**Computed mean nearest-neighbour distance and formation energy in crystals of four elements**

The following 10 crystals of four elements are listed with their mean nearest-neighbour distance and formation energy, as calculated with SevenNet-0 in the program SevenNet 0.13.0. The mean atomic mass requires no calculation beyond the formula, so it is not a computed result.

```
crystal              mean nearest-neighbour distance (Å)  formation energy (eV/atom)  mean atomic mass (u)
BaCa3Ti4O12 (Im-3m)                                2.122                       -3.12                  32.1
La2ScAl3O9 (Cmmm)                                  2.012                       -3.19                  36.5
KTi2BiO6 (Amm2)                                    2.005                       -2.49                  44.0
Al3CoNiRh (P3m1)                                   2.497                       -0.79                  50.2
ZrHf2SiO8 (Pmmm)                                   1.978                       -3.11                  50.4
La2Y2N3F3 (Pm)                                     2.332                       -2.47                  55.5
SrLa2Sn3O9 (P-3m1)                                 2.225                       -2.16                  57.7
AlGa2SbP2 (P3m1)                                   2.411                       -0.34                  58.4
HfSnPb2O6 (Fm-3m)                                  2.237                       -2.01                  80.8
Cd4TeSeS2 (Cm)                                     2.634                       -0.58                  90.0
```

- Among these crystals, the mean nearest-neighbour distance is largest for Cd4TeSeS2 and smallest for ZrHf2SiO8, at 2.634 Å and 1.978 Å respectively.
- On the whole, the formation energy and the mean nearest-neighbour distance rise together: where the formation energy is higher, the mean nearest-neighbour distance is mostly larger too.
- KTi2BiO6 and BaCa3Ti4O12 go against this tendency. The formation energy of KTi2BiO6 is higher (-2.49 eV/atom against -3.12 eV/atom), while its mean nearest-neighbour distance is smaller: 2.005 Å against 2.122 Å.
- ZrHf2SiO8 is another exception: it has the higher formation energy (-3.11 eV/atom against -3.19 eV/atom for La2ScAl3O9), yet its mean nearest-neighbour distance is smaller, at 1.978 Å compared with 2.012 Å.